**Maximum atomic spin moment and work function of films with (110) faces**

Calculated data: maximum atomic spin moment and work function of 10 films with (110) faces. Method: optB86b-vdW. Program: VASP 6.6.1. Geometries were not relaxed here. They were taken from a relaxation with PBEsol.

```
crystal        crystal structure                    film  max. spin moment of an atom (μB)  work function (eV)
VNiSi(110)          half-Heusler                   9.6 Å                              0.00               4.857
CoMoSi(110)         half-Heusler                   9.7 Å                              0.04               4.859
MnAlCoSn(110)                  –  8 Å, Sn at the surface                              2.35               4.430
Mn2Fe2Co(110)               C2/m                  11.1 Å                              2.49               4.565
MnAl2Co(110)                   –  8 Å, Al at the surface                              2.77               4.846
FeNi(110)                 P4/mmm                   8.7 Å                              2.90               4.822
MnCo(110)              CsCl type                   9.9 Å                              3.17               4.938
MnCo2Si(110)                   –  8 Å, Co at the surface                              3.32               4.978
MnCoRhSi(110)                  –  8 Å, Rh at the surface                              3.56               4.907
MnFeCoPt(110)               P4mm                   8.0 Å                              3.78               4.991
```

For work function, the top value is 4.991 eV, for MnFeCoPt(110). The bottom value is 4.430 eV, for MnAlCoSn(110). There is a tendency here. Crystals with a larger maximum atomic spin moment usually have a larger work function. Compare Mn2Fe2Co(110) with VNiSi(110). Mn2Fe2Co(110) has the larger maximum atomic spin moment (2.49 μB against 0.00 μB), but its work function is smaller (4.565 eV against 4.857 eV).